The table lists the formation energy, density and mean nearest-neighbour distance of 8 crystals that contain selenium, calculated with r2SCAN+D3(BJ)-ATM+SOC in the unnamed plane-wave code. The mean atomic mass is not a calculated result but follows from the formula.

\begin{tabular}{lrrrrr}
\hline
crystal & structure & formation energy (eV/atom) & density (g/cm³) & mean atomic mass (u) & mean nearest-neighbour distance (Å) \\
\hline
Zn3Be3TeSe5 & Cm & -0.745 & 5.00 & 62.1 & 2.310 \\
InSe & P6\_3/mmc & -0.665 & 5.39 & 96.9 & 2.644 \\
Al4Te2SeS & P3m1 & -0.619 & 3.60 & 59.3 & 2.517 \\
ZnBeTeSe & P1 & -0.610 & 5.20 & 70.2 & 2.361 \\
Zn3Be3Te4Se2 & P1 & -0.568 & 5.30 & 74.3 & 2.376 \\
In4Te2SeS & P3m1 & -0.543 & 5.35 & 103.2 & 2.711 \\
Ga4Te2SeS & P3m1 & -0.526 & 4.98 & 80.6 & 2.481 \\
BiSbSe2S & P2/m & -0.319 & 6.37 & 104.1 & 2.816 \\
\hline
\end{tabular}

At -0.319 eV/atom, the formation energy of BiSbSe2S is the highest in the set, and at -0.745 eV/atom, that of Zn3Be3TeSe5 is the lowest. In most pairs, the crystal with the higher mean atomic mass also has the higher formation energy.

InSe and ZnBeTeSe run against this tendency: InSe has the higher mean atomic mass (96.9 u against 70.2 u), yet its formation energy is lower, -0.665 eV/atom against -0.610 eV/atom. Replacing one element by the next heavier one in its group does not shift the formation energy steadily: Al4Te2SeS -0.619 eV/atom, Ga4Te2SeS -0.526 eV/atom, In4Te2SeS -0.543 eV/atom. Averaged over the 4 crystals that contain sulfur, the formation energy is -0.502 eV/atom, against -0.647 eV/atom for the rest. In4Te2SeS and BiSbSe2S match closely in mean atomic mass (103.2 u, 104.1 u) yet not in formation energy (-0.543 eV/atom, -0.319 eV/atom).

These calculations say nothing about whether each crystal can be made, and some of them exist only on paper.